Computed effective electron mass and band gap across crystals that contain oxygen

For 12 crystals that contain oxygen, the effective electron mass and band gap were calculated in VASP 6.6.1 at the PW91 level and are listed below. Structures used here had been relaxed beforehand with PBEsol.

| crystal | electron mass (mₑ) | band gap (eV) |
|---|---|---|
| La2YAlO6 (P4/mmm) | 0.78 | 1.8 |
| Sr2ZrHfO6 (P4/mcc) | 0.68 | 3.9 |
| Sr2ZrHfO6 (P4/mbm) | 0.68 | 3.9 |
| AgAuRe2O8 (I-4) | 0.81 | 1.2 |
| NaLiBi2O6 (R3) | 0.54 | 0.7 |
| Ti2N2O (Cmc2_1) | 0.93 | 2.1 |
| CaSeO4 (P6_222) | 0.59 | 3.9 |
| MgZn3Cd2O6 (R3) | 0.15 | 0.7 |
| SiGeSn2O8 (C2) | 0.46 | 2.7 |
| Ti2ZnCdO6 (R3) | 2.83 | 3.1 |
| Y2HfGeO7 (Cm) | 0.50 | 4.4 |
| Ba2LaNbO6 (C2/m) | 0.80 | 3.1 |

In this set, knowing the band gap of a crystal says little about its effective electron mass. The largest effective electron mass in the table belongs to Ti2ZnCdO6 (2.83 mₑ), the smallest to MgZn3Cd2O6 (0.15 mₑ).